Crystals of four elements: Debye temperature, elastic constant C44 and formation energy

Calculated values (rVV10, the unnamed code) of the Debye temperature, elastic constant C44 and formation energy for 11 crystals of four elements follow.

| crystal | elastic Debye temperature (K) | C44 (GPa) | formation energy (eV/atom) |
|---|---|---|---|
| Ba2TiRuO6 (P4/mmm) | 532.89 | 102 | -2.6830 |
| La2MnCdO6 (R-3) | 324.63 | 25 | -2.6805 |
| SrCdPF (P4/nmm) | 284.71 | 26 | -1.8879 |
| CaCdPF (P4/nmm) | 291.48 | 17 | -1.8105 |
| BaAlSiH (P3m1) | 376.65 | 39 | -0.4894 |
| SrAlSiH (P3m1) | 440.98 | 38 | -0.4705 |
| CaAlSiH (P3m1) | 519.47 | 34 | -0.4178 |
| ZnAl2SiAs4 (I-42m) | 366.49 | 52 | -0.3318 |
| ZnGa2SiAs4 (I-42m) | 334.64 | 51 | -0.2481 |
| PbAs2Te2S2 (R-3m) | 218.77 | 22 | -0.2475 |
| ZnCdC2N4 (R-3m) | 325.05 | 10 | -0.0301 |

Debye temperature and elastic constant C44 tend to rise together in this table. CaAlSiH and ZnAl2SiAs4 do not fit. The Debye temperature is higher for CaAlSiH (519.47 K against 366.49 K), while the elastic constant C44 of CaAlSiH is lower (34 GPa against 52 GPa).